### Density and lattice parameter a across crystals of space group P3

Here are calculated density and lattice parameter a for 8 crystals of space group P3. The calculations were done with SevenNet-0 in SevenNet.

| crystal | density (g/cm³) | a (Å) |
|---|---|---|
| Na2PClO8 | 1.360 | 5.75 |
| Na2PBrO8 | 1.493 | 5.89 |
| Na2PIO8 | 1.616 | 6.04 |
| Si3SnO8 | 2.539 | 5.25 |
| RbKAl2Ge2O8 | 3.278 | 5.37 |
| HfSi2SnO8 | 3.281 | 5.35 |
| HfSiGe2O8 | 3.305 | 5.41 |
| Ta3Nb2CrN6 | 10.511 | 5.21 |

Crystals with a larger lattice parameter a mostly have a lower density, though not in every case. HfSiGe2O8 does not fit the trend. Compared with Si3SnO8, its lattice parameter a is larger (5.41 Å against 5.25 Å), while its density is higher (3.305 g/cm³ against 2.539 g/cm³). Density ranges from 1.360 g/cm³ for Na2PClO8 up to 10.511 g/cm³ for Ta3Nb2CrN6. In the series Na2PClO8 1.360 g/cm³, Na2PBrO8 1.493 g/cm³, Na2PIO8 1.616 g/cm³, only one element changes, moving down its group, and the density goes up every time. Of the entries, 3 contain sodium. Their mean density is 1.490 g/cm³, while the other crystals come to 4.583 g/cm³.